This table contains 8 silver-doped crystals together with their substitution energy and density of states near the Fermi level. None of the values were taken from elsewhere, since I calculated all of them with r2SCAN in VASP 6.6.1.

| crystal | crystal structure | defect | substitution energy (eV) | DOS within 0.4 eV of the Fermi level (states/eV per atom) |
|---|---|---|---|---|
| La2Al7Cu | P4mm | Ag-doped, cell of 40 atoms | 0.2 | 0.3 |
| Cu3SbTe4 | I-42m | Ag-doped, cell of 32 atoms | 0.2 | 0.4 |
| PdSe2 | Pa-3 | Ag-doped, cell of 24 atoms | 0.5 | 0.5 |
| Cu3Ge | P6_3/mmc | Ag-doped, cell of 24 atoms | 0.6 | 0.3 |
| YMg | CsCl type | Ag-doped, cell of 32 atoms | 0.8 | 0.9 |
| GaPt5P | P4/mmm | Ag-doped, cell of 28 atoms | 1.7 | 0.3 |
| Zr2Ir | I4/mcm | Ag-doped, cell of 24 atoms | 2.5 | 1.1 |
| TaC | rock salt | Ag-doped, cell of 54 atoms | 5.4 | 0.3 |

For these crystals, knowing the substitution energy does not tell me much about the density of states near the Fermi level. The 3 crystals that contain copper have a mean substitution energy of 0.3 eV, while the others have a mean of 2.2 eV.